## Distance to the site's neighbours, maximum gap near the Fermi level and maximum atomic spin moment for a set of point defects in crystals that contain oxygen

We report here the distance to the site's neighbours, maximum gap near the Fermi level and maximum atomic spin moment of 21 point defects in crystals that contain oxygen, each calculated with r2SCAN+D3(BJ) in the unnamed plane-wave code.

```
crystal  crystal structure                      defect  mean distance to neighbours (Å)  max. gap near the Fermi level (eV)  max. spin moment of an atom (μB)
Ta2VO6            P4_2/mnm   F-doped, cell of 36 atoms                             2.19                                 0.3                             2.223
SrTiO3              I4/mcm   C-doped, cell of 40 atoms                             2.07                                 1.2                             1.073
CaV2O5                Pmmn                    12.5% Nb                             1.78                                 1.5                             0.987
LiNbO3                 R3c  Ir-doped, cell of 40 atoms                             1.96                                 1.5                             0.926
Ta2O5                 C2/c                      25% Ir                             1.95                                 1.5                             0.880
Al2O3                 R-3c  Ag-doped, cell of 70 atoms                             2.10                                 4.7                             0.802
ZrO2              P4_2/nmc  Re-doped, cell of 48 atoms                             1.99                                 2.1                             0.579
SiO2                rutile  Ir-doped, cell of 48 atoms                             1.94                                 3.4                             0.515
SrO2                  Cmcm  La-doped, cell of 36 atoms                             2.48                                 1.7                             0.492
Bi2S2O              P4/nmm                        5% P                             2.56                                 0.5                             0.491
TiO2              I4_1/amd  Ag-doped, cell of 30 atoms                             2.04                                 1.2                             0.356
HfO2                Pca2_1                       25% Y                             2.29                                 4.6                             0.273
GeO2                P3_121  Bi-doped, cell of 27 atoms                             2.10                                 2.2                             0.263
YAlO3                  R32  Ge-doped, cell of 40 atoms                             2.11                                 2.1                             0.186
AlGaO3                 R-3                    7.14% Zn                             2.02                                 4.5                             0.146
Bi2O3                 P31c  Ge-doped, cell of 40 atoms                             1.80                                 1.1                             0.138
AlGa3O6                 R3  Zn-doped, cell of 40 atoms                             2.05                                 3.9                             0.134
AgNO2                 Imm2   C-doped, cell of 32 atoms                             1.24                                 0.4                             0.092
HfNb3O6                R-3  Ta-doped, cell of 40 atoms                             2.01                                 0.9                             0.068
MgSnO2                  Cm   F-doped, cell of 32 atoms                             2.32                                 1.1                             0.026
La3SO3                 R-3  Sb-doped, cell of 28 atoms                             3.16                                 0.5                             0.024
```

For these crystals, knowing the distance to the site's neighbours gives little indication of the maximum atomic spin moment. C-doped SrTiO3 and Ge-doped YAlO3 have nearly the same distance to the site's neighbours (2.07 Å and 2.11 Å) but clearly different maximum atomic spin moments (1.073 μB and 0.186 μB). F-doped Ta2VO6 shows the largest maximum atomic spin moment in the set, 2.223 μB, and Sb-doped La3SO3 the smallest, 0.024 μB.